## Table of mean nearest-neighbour distance and band gap for crystals of two elements

Using PBE+D3(BJ) as implemented in CP2K 2026.2, the mean nearest-neighbour distance and band gap of 10 crystals of two elements were calculated. The results are shown below. The column for mean atomic mass needs no calculation, since it follows from the chemical formula.

```
crystal  structure  mean nearest-neighbour distance (Å)  mean atomic mass (u)  band gap (eV)
SiO2            P1                                1.623                 20.03          5.708
InS       P6_3/mmc                                2.541                 73.44          0.699
LuN      rock salt                                2.362                 94.49          0.000
SiSn3         P3m1                                2.692                 96.05          0.000
Ag2Bi       P6/mmm                                2.940                141.57          0.000
AlN       P6_3/mmc                                1.898                 20.49          3.828
Na3Sb     P6_3/mmc                                3.085                 47.68          0.388
LuS      rock salt                                2.658                103.52          0.000
Ag2Pb       P6/mmm                                2.922                140.98          0.000
SrCl2     fluorite                                3.030                 52.84          5.212
```

Taken as a whole, the table shows a tendency for the mean atomic mass to be lower in crystals whose band gap is larger. For InS (band gap 0.699 eV, mean atomic mass 73.44 u) and Na3Sb (band gap 0.388 eV, mean atomic mass 47.68 u), the tendency fails: the larger band gap belongs to InS, yet its mean atomic mass is higher.